# Young's modulus, bulk modulus and density of states near the Fermi level for a set of crystals that contain silicon

This table summarises the Young's modulus, bulk modulus and density of states near the Fermi level of 7 crystals that contain silicon. The values are not measured but were calculated with LDA in CP2K.

```
crystal,structure,Young's modulus (GPa),bulk modulus (GPa),DOS within 0.2 eV of the Fermi level (states/eV per atom)
SiSn,R-3m,75,59.39,0.172
CaScSiH,P-6m2,77,64.30,0.161
Si5C,Imm2,199,120.40,0.067
Si2Ge2PbC,Imm2,157,91.88,0.018
SiGe2Pb,Pmm2,100,62.08,0.042
SiC,rock salt,544,270.51,0.127
SiSnPb,C2/m,40,46.25,0.380
```

A higher density of states near the Fermi level is, for the most part, accompanied by a lower Young's modulus. One departure concerns SiC and Si2Ge2PbC. With a density of states near the Fermi level of 0.127 states/eV per atom, SiC exceeds Si2Ge2PbC (0.018 states/eV per atom), while its Young's modulus, at 544 GPa, is higher than that of Si2Ge2PbC, at 157 GPa.